### Films that contain cadmium and their calculated surface energy and mean nearest-neighbour distance

The surface energy and mean nearest-neighbour distance given here for 11 films that contain cadmium were obtained by calculation, with PET-MAD-S 1.6 as the method and UPET 0.3.1 as the code.

| crystal | crystal structure | film | surface energy (J/m²) | mean nearest-neighbour distance (Å) |
|---|---|---|---|---|
| Ba4CdHgSn2(10-10) | R-3m | 6.9 Å | 0.52 | 3.395 |
| Cd2HgTe2S(010) | Imm2 | 4.5 Å | 0.23 | 2.624 |
| Cd2PbS3(100) | Imm2 | 4.2 Å | 0.28 | 2.503 |
| Cd3Se2S(100) | Imm2 | 6.5 Å | 0.43 | 2.535 |
| CdTe(10-10) | wurtzite | 7.9 Å | 0.24 | 2.766 |
| Cd2HgSeS2(010) | Cm | 6.2 Å | 0.39 | 2.513 |
| ThCd2(11-20) | P6/mmm | 7.5 Å | 1.16 | 3.073 |
| CdCuGe(010) | Ima2 | 6.3 Å | 0.67 | 2.541 |
| Cd2SeS(110) | P4/mmm | 13.8 Å | 0.31 | 2.725 |
| CdS(11-20) | wurtzite | 6.2 Å | 0.46 | 2.478 |
| Cd6TeS5(100) | C2 | 12.6 Å | 0.45 | 2.524 |

The highest surface energy in this set belongs to ThCd2(11-20) (1.16 J/m²), and the lowest surface energy belongs to Cd2HgTe2S(010) (0.23 J/m²). In this table, mean nearest-neighbour distance and surface energy show no clear relation to each other.